Calculated Debye temperature, minimum optical phonon frequency and elastic constant C44 of crystals of space group P2_13

Calculated with PET-MAD-S 1.6 in UPET, the Debye temperature, minimum optical phonon frequency and elastic constant C44 of 11 crystals of space group P2_13 are collected in the table below.

| crystal | elastic Debye temperature (K) | min. optical phonon at Γ (cm⁻¹) | C44 (GPa) |
|---|---|---|---|
| OsPb | 190 | 54.6 | 31.59 |
| IrSi | 337 | 114.2 | 89.75 |
| PdSi | 229 | 90.5 | 23.85 |
| FeSi | 680 | 207.1 | 144.62 |
| BaPtSn | 154 | 42.8 | 17.80 |
| BaPtPb | 116 | 29.4 | 11.15 |
| PtSbAs | 298 | 79.6 | 55.98 |
| RuSi | 413 | 137.8 | 96.67 |
| RuGe | 353 | 102.1 | 91.69 |
| CoSi | 631 | 185.5 | 121.87 |
| AlRu | 453 | 107.1 | 80.89 |

Elastic constant C44 and minimum optical phonon frequency tend to rise together here, with some exceptions. Compare OsPb with PdSi. The elastic constant C44 of OsPb is higher (31.59 GPa against 23.85 GPa), yet its minimum optical phonon frequency (54.6 cm⁻¹) is lower than that of PdSi (90.5 cm⁻¹). The highest minimum optical phonon frequency in the table belongs to FeSi (207.1 cm⁻¹), the lowest to BaPtPb (29.4 cm⁻¹).